Formation energy, lattice parameter a and density in crystals of space group Pm-3m that contain molybdenum, calculated values

Below are 6 crystals of space group Pm-3m that contain molybdenum. The columns give their formation energy, lattice parameter a and density. These values come from PBEsol calculations in VASP 6.6.1. Mean atomic mass is taken from the formula. It is not part of the computed results.

```
crystal  formation energy (eV/atom)   a (Å)  density (g/cm³)  mean atomic mass (u)
CoMo15                        0.058  6.2254            10.31                 93.64
Hf3MoC4                      −0.735  4.5287            12.15                 84.93
TaMo3C4                      −0.103  4.3630            10.33                 64.61
Nb3MoN4                      −0.977  4.3578             8.64                 53.84
Sc3MoN                       −0.598  4.3470             4.95                 48.96
TiMo3N4                      −0.692  4.2727             8.34                 48.97
```

The largest lattice parameter a belongs to CoMo15, with 6.2254 Å. The smallest belongs to TiMo3N4, with 4.2727 Å. Crystals with a larger lattice parameter a mostly have a higher mean atomic mass as well. This is a tendency, not a strict rule. An exception: Sc3MoN has a lattice parameter a of 4.3470 Å, above the 4.2727 Å of TiMo3N4. Its mean atomic mass, 48.96 u, is lower than the 48.97 u of TiMo3N4. 3 crystals contain nitrogen. Their mean lattice parameter a is 4.3258 Å. The mean for the others is 5.0390 Å.